Calculated values of the gap between filled and empty levels and maximum atomic spin moment are presented for 7 point defects in crystals that contain oxygen. The calculations were carried out with GPAW at the HSE06@PBE level. The crystal structures had previously been relaxed with PBEsol.

| crystal | crystal structure | defect | gap between filled and empty levels (eV) | max. spin moment of an atom (μB) |
|---|---|---|---|---|
| LaYNb2O8 | C2 | Nb vacancy (site 2 of 2), cell of 23 atoms | 2.031 | 0.267 |
| YNbO4 | C2/c | 12.5% N | 1.841 | 0.250 |
| Na3BiO4 | Cmmm | 12.5% N, −0.8% biaxial strain in the (001) plane | 1.803 | 0.281 |
| Al2O3 | R-3c | 8.33% P | 1.703 | 0.295 |
| SiO2 | Pna2_1 | 25% Sb | 1.598 | 0.196 |
| LiTaO3 | Cmcm | Br-doped, cell of 30 atoms | 1.496 | 0.303 |
| ZrHfO4 | I4_1/a | Li interstitial, cell of 25 atoms | 0.864 | 0.146 |

Comparison of the gap between filled and empty levels with the maximum atomic spin moment reveals no consistent trend across these crystals. Across the table, the gap between filled and empty levels spans from 0.864 eV in the Li interstitial in ZrHfO4 up to 2.031 eV in the Nb vacancy in LaYNb2O8.